Table of transverse speed of sound, bulk modulus and mean nearest-neighbour distance for crystals that contain gallium

Below are the transverse speed of sound, bulk modulus and mean nearest-neighbour distance for 12 crystals that contain gallium. All values were calculated with PET-MAD-S 1.6 using UPET. Some of the crystals here exist only on paper, and calculations such as these do not reveal which of them can be made.

| crystal | transverse speed of sound (km/s) | bulk modulus (GPa) | mean nearest-neighbour distance (Å) |
|---|---|---|---|
| Ga2In2Sb3P (R3m) | 2.115 | 47 | 2.63 |
| GaIn2As2P (I-4m2) | 2.449 | 60 | 2.52 |
| GaInB2Sb4 (Cm) | 2.498 | 62 | 2.42 |
| GaAlAs2 (P-4m2) | 2.988 | 67 | 2.46 |
| Al2Ga3Sb3N2 (Imm2) | 2.596 | 75 | 2.16 |
| Al2GaBAs4 (P-42m) | 3.469 | 78 | 2.27 |
| AlGaS3 (C2/m) | 3.571 | 79 | 2.29 |
| Al3Ga3Ag2 (P-4m2) | 1.390 | 82 | 2.84 |
| Ga2Pd (I4/mcm) | 1.732 | 103 | 2.61 |
| Al2Ga3InAsN5 (P3) | 3.958 | 158 | 1.99 |
| Sr2VGaO6 (P4/mmm) | 4.376 | 171 | 2.04 |
| Al2GaIn2N5 (R3m) | 3.875 | 172 | 1.95 |

On the whole, the mean nearest-neighbour distance is smaller where the transverse speed of sound is higher. Compare AlGaS3 with Al2Ga3Sb3N2. The transverse speed of sound of AlGaS3 is higher (3.571 km/s against 2.596 km/s), while its mean nearest-neighbour distance is larger (2.29 Å against 2.16 Å). Sr2VGaO6 has the highest transverse speed of sound in the table, 4.376 km/s, and Al3Ga3Ag2 the lowest, 1.390 km/s.